Table of band gap, ionisation energy and electron affinity for films that contain calcium

We calculate the band gap, ionisation energy and electron affinity of 7 films that contain calcium with HSE06@PBE, using GPAW, and collect the results in the table below. The crystal structures used here are relaxed beforehand with LDA.

```
crystal	crystal structure	film	band gap (eV)	ionisation energy (eV)	electron affinity (eV)
CaF2(110)	fluorite	9.4 Å	7.63	8.411	0.778
CaO(001)	rock salt	14.2 Å	4.33	5.297	0.966
Sr2CaF6(11-20)	P-3m1	3.9 Å	7.90	8.867	0.968
CaZrO3(11-20)	P3m1	5.3 Å	4.92	6.275	1.353
CaHfO2F2(11-20)	R3m	5.5 Å	6.13	8.225	2.093
BaCa2Sb2(11-20)	P-3m1	5.1 Å	1.82	3.952	2.131
CaMoO4(001)	I4_1/a	13.8 Å	5.21	8.497	3.292
```

As a rule, where the band gap is larger, the ionisation energy is higher too. The tendency does not hold for CaF2(110) and CaMoO4(001). With 7.63 eV against 5.21 eV, CaF2(110) has the larger band gap, yet its ionisation energy (8.411 eV) is lower than that of CaMoO4(001) (8.497 eV). For band gap, the values run between 1.82 eV for BaCa2Sb2(11-20) and 7.90 eV for Sr2CaF6(11-20).